For 9 crystals that contain antimony, the maximum zone-centre phonon frequency without LO shift and formation energy below were calculated with PBEsol using VASP.

| crystal | structure | max. phonon at Γ, no LO shift (cm⁻¹) | formation energy (eV/atom) |
|---|---|---|---|
| B2SbAs | P3m1 | 671 | 0.2480 |
| GaAlSb2 | R-3m | 212 | 0.0270 |
| AlSb | zinc blende | 312 | -0.1108 |
| Al3Sb2As | Imm2 | 342 | -0.1990 |
| ScAlSb2 | P4/mmm | 239 | -0.3938 |
| TaNb3Sb2As2 | Pmm2 | 257 | -0.4018 |
| Al5SbP4 | I-4 | 425 | -0.4558 |
| ThSb | CsCl type | 123 | -0.8566 |
| KSbO2 | R-3m | 383 | -1.2818 |

The formation energy ranges from -1.2818 eV/atom for KSbO2 to 0.2480 eV/atom for B2SbAs. No clear link between maximum zone-centre phonon frequency without LO shift and formation energy appears here.